Elemental crystals and their volume per atom, bulk modulus and density

We consider here 11 elemental crystals, whose volume per atom, bulk modulus and density were computed with r2SCAN+rVV10 in the unnamed plane-wave code and are listed in the table that follows.

```
crystal,structure,volume per atom (Å³),bulk modulus (GPa),density (g/cm³)
Si,Cmcm,21.588,85.87,2.160
Mo,bcc,15.527,278.79,10.261
Si,P6_3/mmc,20.067,98.44,2.324
Ti,bcc,17.717,102.38,4.486
Si,R-3,18.063,88.89,2.582
W,bcc,15.787,326.95,19.337
S,P3_221,24.745,17.18,2.151
Fe,bcc,11.592,178.55,8.000
Si,I4/mmm,21.172,90.18,2.203
Ir,fcc,14.093,389.64,22.649
Si,Ia-3,18.261,94.13,2.554
```

At 22.649 g/cm³, the density of Ir is the highest in the table, whereas that of S, at 2.151 g/cm³, is the lowest. On the whole, crystals with a higher density also have a higher bulk modulus, though the tendency is not without exceptions.

Compare Si (R-3) with Si (P6_3/mmc): the density is higher for Si (R-3) (2.582 g/cm³, against 2.324 g/cm³), whereas the bulk modulus is lower (88.89 GPa, against 98.44 GPa). Averaged over the 5 crystals that contain silicon, the density is 2.365 g/cm³, compared with 11.147 g/cm³ for the others.